Calculated mean nearest-neighbour distance and density of crystals of space group Pm

I calculated the mean nearest-neighbour distance and density of 10 crystals of space group Pm with PET-OMat-S in UPET and list the results in the table below. Unlike the other columns, the mean atomic mass requires no calculation and is derived from the formula alone.

```
crystal       mean nearest-neighbour distance (Å)  mean atomic mass (u)  density (g/cm³)
Ga2In2AsP3                                   2.45                 67.12             4.59
Sr2AlGaSi2H2                                 2.12                 41.27             3.60
MgCd5Te3S3                                   2.63                 88.78             4.87
CoNi3Ge4                                     2.35                 65.69             8.07
HfGeSn4N8                                    1.99                 59.86             6.11
Pd8Si7Ge                                     2.46                 70.04             7.62
Si3Sn5C4                                     2.05                 60.49             5.34
AlGa2Sb3                                     2.69                 88.62             4.89
Si4Ge6SnPb                                   2.45                 72.84             4.88
Ta4Nb3MoC6                                   2.18                 83.61            11.22
```

I observe a tendency for the mean nearest-neighbour distance to increase along with the mean atomic mass, with some exceptions. Compare Ta4Nb3MoC6 and Ga2In2AsP3. The mean atomic mass of Ta4Nb3MoC6 is higher (83.61 u against 67.12 u), but its mean nearest-neighbour distance is smaller (2.18 Å against 2.45 Å), contrary to the tendency. I find the largest mean nearest-neighbour distance for AlGa2Sb3 and the smallest for HfGeSn4N8, at 2.69 Å and 1.99 Å respectively.